The table below lists the substitution energy, change in volume per atom and distance to the site's neighbours of 14 point defects in crystals that contain germanium, all calculated with PET-OMat-S in UPET 0.3.1.

| crystal | crystal structure | defect | substitution energy (eV) | change in volume (%) | mean distance to neighbours (Å) |
|---|---|---|---|---|---|
| Mg2SiGeO6 | R3 | Cu-doped, cell of 40 atoms | 5.057 | 0.456 | 2.18 |
| SiGe5N8 | I-4 | Bi-doped, cell of 28 atoms | 4.413 | 4.798 | 2.17 |
| Si2Ge3SnN8 | Pm | Bi-doped, cell of 28 atoms | 4.269 | 3.582 | 2.17 |
| Mg2TiGeO6 | R3 | Li-doped, cell of 40 atoms | 2.743 | 0.530 | 2.24 |
| Si2GeSnC2 | P3m1 | In-doped, cell of 36 atoms | 1.458 | 1.285 | 2.21 |
| SiGe5 | C222_1 | Bi-doped, cell of 24 atoms | 0.963 | 4.424 | 2.74 |
| Si9Ge | R3m | Al-doped, cell of 40 atoms | 0.677 | 0.865 | 2.42 |
| SiGe3 | P-4m2 | In-doped, cell of 64 atoms | 0.641 | 1.056 | 2.60 |
| Pt2SiGe | Pmc2_1 | Fe-doped, cell of 32 atoms | 0.563 | -1.592 | 2.65 |
| CuAgHgGeTe4 | I-4 | Sb-doped, cell of 32 atoms | 0.554 | 1.770 | 2.90 |
| Nb3Ge | Pm-3n | Al-doped, cell of 32 atoms | 0.439 | 0.297 | 2.90 |
| Si2Ge3Sn | Imm2 | Sb-doped, +2.4% biaxial strain in the (001) plane, cell of 30 atoms | 0.423 | 1.085 | 2.73 |
| Ge3Sn | R3m | Si-doped, +0.5% biaxial strain in the (0001) plane, cell of 28 atoms | 0.144 | -0.327 | 2.47 |
| Zn2AuPtGe2 | R3m | Ga-doped, cell of 24 atoms | -0.291 | -0.155 | 2.86 |

Cu-doped Mg2SiGeO6 has the highest substitution energy in the table, at 5.057 eV. The lowest substitution energy belongs to Ga-doped Zn2AuPtGe2, at -0.291 eV. The distance to the site's neighbours and the substitution energy mostly move in opposite directions here, with a larger distance to the site's neighbours usually meaning a lower substitution energy. An example that does not fit is Bi-doped SiGe5, whose distance to the site's neighbours of 2.74 Å is larger than the 2.47 Å of Si-doped Ge3Sn, while its substitution energy, at 0.963 eV, is higher than the 0.144 eV of Si-doped Ge3Sn.

We treat the defects as neutral, and the energies assume atoms are exchanged with the pure elements.